Calculated minimum direct gap and density of crystals that contain nitrogen

We calculated the minimum direct gap and density for 12 crystals that contain nitrogen with PBE in ABINIT. The results are given in the table. The mean atomic mass in the table was not a result of the calculations but followed directly from the formula.

```
crystal               minimum direct gap (eV)  density (g/cm³)  mean atomic mass (u)
KNO3 (R3m)                                3.0             2.01                 20.22
LiMgN (half-Heusler)                      2.3             2.39                 15.08
Si3N4 (P6_3/m)                            4.5             3.13                 20.04
BaCSNCl (P2_1/m)                          4.2             3.15                 46.17
Sc5AlN6 (P31m)                            0.8             3.58                 27.98
GaAl3N4 (Pm)                              3.4             3.92                 25.84
Si3N4 (Fd-3m)                             3.4             3.94                 20.04
Ge2N2O (Cmc2_1)                           2.8             4.43                 37.85
YAl3N4 (Pm-3m)                            1.4             4.44                 28.23
Zr3Si3N8 (R3)                             2.5             4.63                 33.57
YGa4InN6 (Cm)                             1.4             5.89                 47.22
Ga3InN4 (P3m1)                            0.6             6.16                 47.50
```

Of all entries, Ga3InN4 had the highest density (6.16 g/cm³) and KNO3 the lowest density (2.01 g/cm³). As a rule, though not without exceptions, the crystals with the higher mean atomic mass were also those with the higher density. One exception was BaCSNCl. Its mean atomic mass of 46.17 u was higher than the 20.04 u of Si3N4 (Fd-3m), but its density of 3.15 g/cm³ was lower than the 3.94 g/cm³ of Si3N4 (Fd-3m). Although the atoms of BaCSNCl were heavier on average, BaCSNCl had the lower density. This followed from the volume per atom, 24.319 Å³ for BaCSNCl and 8.436 Å³ for Si3N4 (Fd-3m). Density is mean atomic mass over volume per atom, and the difference in volume outweighed the difference in mass.

With PBE, calculated volumes are usually a little too large, so the densities came out slightly low.